**Density of states near the Fermi level and Fermi velocity for a set of crystals that contain lithium**

For 12 crystals that contain lithium, the density of states near the Fermi level and Fermi velocity were calculated with PBEsol+SOC using FLEUR, and the results are collected in the following table. The crystal structures had been relaxed beforehand with PBEsol. Derived from the formula alone, the mean atomic mass is not a calculated result.

| crystal | structure | DOS within 0.2 eV of the Fermi level (states/eV per atom) | mean Fermi velocity (×10⁵ m/s) | mean atomic mass (u) |
|---|---|---|---|---|
| LiRh | WC type | 0.777 | 4.08 | 54.92 |
| LiAlPtSn | F-43m | 0.248 | 6.46 | 86.93 |
| LiInO | P4/mmm | 0.151 | 7.71 | 45.92 |
| LiMgPtSn | F-43m | 0.269 | 9.30 | 86.26 |
| LiCdPtSn | F-43m | 0.257 | 9.59 | 108.28 |
| LiAgPtSn | F-43m | 0.316 | 10.02 | 107.15 |
| LiCd | Fd-3m | 0.321 | 10.35 | 59.67 |
| LiAg3 | I4/mmm | 0.291 | 10.68 | 82.64 |
| LiAu | CsCl type | 0.224 | 11.39 | 101.95 |
| LiAg2Sn | Heusler | 0.233 | 11.93 | 85.35 |
| LiAlAg2 | Heusler | 0.268 | 12.15 | 62.42 |
| LiInAg2 | Heusler | 0.268 | 12.56 | 84.38 |

The Fermi velocity spans from 4.08 ×10⁵ m/s for LiRh up to 12.56 ×10⁵ m/s for LiInAg2. Here, Fermi velocity and density of states near the Fermi level vary without any clear connection between them. The 5 crystals that contain silver have a mean Fermi velocity of 11.47 ×10⁵ m/s, the others one of 8.41 ×10⁵ m/s.